We calculated transverse speed of sound, maximum zone-centre phonon frequency without LO shift, effective hole mass and density for 11 crystals that contain antimony with PBEsol in VASP 6.6.1, and the results are collected in the table below.

| crystal | structure | transverse speed of sound (km/s) | max. phonon at Γ, no LO shift (cm⁻¹) | hole mass (mₑ) | density (g/cm³) |
|---|---|---|---|---|---|
| Al2GaSbAs2 | I-4m2 | 2.8 | 364.60 | 0.15 | 4.39 |
| Al2GaSb2P | Imm2 | 2.8 | 419.01 | 0.15 | 4.26 |
| ZnAlSbTe | R3m | 2.3 | 319.88 | 0.18 | 4.95 |
| B3BiSbAs | P3m1 | 3.5 | 661.21 | 0.19 | 7.04 |
| BaMg2Sb2 | P-3m1 | 2.4 | 237.22 | 0.22 | 4.51 |
| InB4Sb4P | I-4 | 3.4 | 647.37 | 0.24 | 5.98 |
| Al4SbAs2P | I-4 | 3.2 | 390.20 | 0.24 | 3.59 |
| B3SbAsP | P3m1 | 4.8 | 777.94 | 0.27 | 5.02 |
| CaAlSbO | P6_3mc | 2.9 | 755.72 | 0.29 | 4.00 |
| Al2In3SbP4 | Cm | 2.8 | 415.11 | 0.31 | 4.29 |
| SnSb2O6 | P-31m | 2.7 | 630.87 | 0.58 | 5.93 |

In most cases a higher transverse speed of sound goes along with a higher maximum zone-centre phonon frequency without LO shift. The trend breaks for Al4SbAs2P and SnSb2O6. With 3.2 km/s against 2.7 km/s, the transverse speed of sound of Al4SbAs2P is higher, while its maximum zone-centre phonon frequency without LO shift of 390.20 cm⁻¹ is lower than the 630.87 cm⁻¹ of SnSb2O6. Crystals that contain boron (3 of them) average 3.9 km/s in transverse speed of sound, compared with 2.7 km/s for the remainder.